# A table of distance to the site's neighbours, maximum gap near the Fermi level and change in volume per atom for vanadium-doped crystals

Below are the distance to the site's neighbours, maximum gap near the Fermi level and change in volume per atom of 10 vanadium-doped crystals. All values were calculated with PBEsol in VASP.

```
crystal,crystal structure,defect,mean distance to neighbours (Å),max. gap near the Fermi level (eV),change in volume (%)
Si2GeO6,C2,"V-doped, cell of 36 atoms",1.7761,3.3,1.74
SiGeO4,C222_1,"V-doped, cell of 24 atoms",1.7777,3.3,2.91
Si3N4,P6_3/m,"V-doped, cell of 28 atoms",1.8445,1.5,1.92
Li2ZrMoO6,R3,"V-doped, cell of 40 atoms",1.9035,3.0,-1.52
SrTiO3,cubic perovskite,"V-doped, cell of 40 atoms",1.9084,1.4,-0.74
BaTiB2O6,R-3,"V-doped, cell of 40 atoms",1.9187,1.6,-0.57
BaZrB2O6,R-3,"V-doped, cell of 40 atoms",1.9333,1.8,-2.65
TaNbO5,P2_1/m,"V-doped, cell of 28 atoms",1.9509,1.4,-1.88
ZnSnO3,R3c,"V-doped, cell of 40 atoms",1.9637,1.5,-1.53
GaSb,zinc blende,"V-doped, cell of 32 atoms",2.6310,0.3,-0.04
```

Crystals with a larger distance to the site's neighbours mostly have a smaller maximum gap near the Fermi level. The tendency does not hold for V-doped BaZrB2O6 and V-doped Si3N4. Although the distance to the site's neighbours of V-doped BaZrB2O6 is larger (1.9333 Å against 1.8445 Å), its maximum gap near the Fermi level is larger (1.8 eV against 1.5 eV).

The distance to the site's neighbours ranges from 1.7761 Å for V-doped Si2GeO6 to 2.6310 Å for V-doped GaSb. The distance to the site's neighbours is almost equal for V-doped Li2ZrMoO6 and V-doped BaTiB2O6, at 1.9035 Å and 1.9187 Å, while the maximum gap near the Fermi level differs clearly, at 3.0 eV and 1.6 eV.